Using UPET 0.3.1 at the PET-OMAD-S level, we calculated the bulk modulus, lattice parameter a and longitudinal speed of sound of 11 crystals of space group P6_3mc that contain carbon. The results are tabulated below.

| crystal | bulk modulus (GPa) | a (Å) | longitudinal speed of sound (km/s) |
|---|---|---|---|
| WSiC2 | 225.05 | 3.09 | 6.207 |
| SiC | 212.85 | 3.08 | 11.792 |
| MoSiC2 | 211.42 | 3.08 | 7.625 |
| TaSiC2 | 202.76 | 3.22 | 6.346 |
| NbSiC2 | 191.93 | 3.21 | 7.741 |
| TiSiC2 | 181.23 | 3.20 | 8.926 |
| NbAlWC | 176.88 | 3.05 | 5.794 |
| TaGaC2 | 165.11 | 3.40 | 5.353 |
| VGaC2 | 163.59 | 3.28 | 6.844 |
| NbGaC2 | 159.93 | 3.40 | 6.378 |
| NbAlC2 | 152.35 | 3.44 | 6.937 |

Crystals with a higher bulk modulus generally have a smaller lattice parameter a, although the trend is not without exceptions. WSiC2 and NbAlWC go against this tendency. WSiC2 has the higher bulk modulus (225.05 GPa against 176.88 GPa), yet its lattice parameter a is larger (3.09 Å against 3.05 Å).

The comparison of TaSiC2 with TiSiC2 also runs counter to the trend. With 202.76 GPa, TaSiC2 has the higher bulk modulus (the value for TiSiC2 is 181.23 GPa), but its lattice parameter a of 3.22 Å is larger than the 3.20 Å obtained for TiSiC2. For the 3 entries that contain gallium, the mean lattice parameter a comes to 3.36 Å. For all other entries it is 3.17 Å.